Calculations with r2SCAN, performed in the unnamed plane-wave code, provide the formation energy and volume per atom of the 8 crystals of space group P-6m2 that contain nitrogen gathered in the following table. Note that the mean atomic mass is determined by the composition, not by the calculations.

\begin{tabular}{lrrr}
\hline
crystal & formation energy (eV/atom) & mean atomic mass (u) & volume per atom (Å³) \\
\hline
Ta3WN4 & -1.048 & 98 & 10.61 \\
TaV2N3 & -1.285 & 54 & 9.32 \\
TaW2N3 & -0.520 & 98 & 10.38 \\
Ti2Ta3NbN6 & -1.464 & 68 & 10.25 \\
Hf2Ta3NbN6 & -1.432 & 90 & 10.90 \\
Zr2Ta3NbN6 & -1.449 & 75 & 11.02 \\
Ti2CN & -1.366 & 30 & 11.53 \\
Ta7NbN8 & -1.254 & 92 & 10.60 \\
\hline
\end{tabular}

Within this table, the volume per atom and the formation energy show no clear relation to each other. The series Ti2Ta3NbN6 10.25 Å³, Zr2Ta3NbN6 11.02 Å³, Hf2Ta3NbN6 10.90 Å³ shows no steady trend in volume per atom as one element descends its group.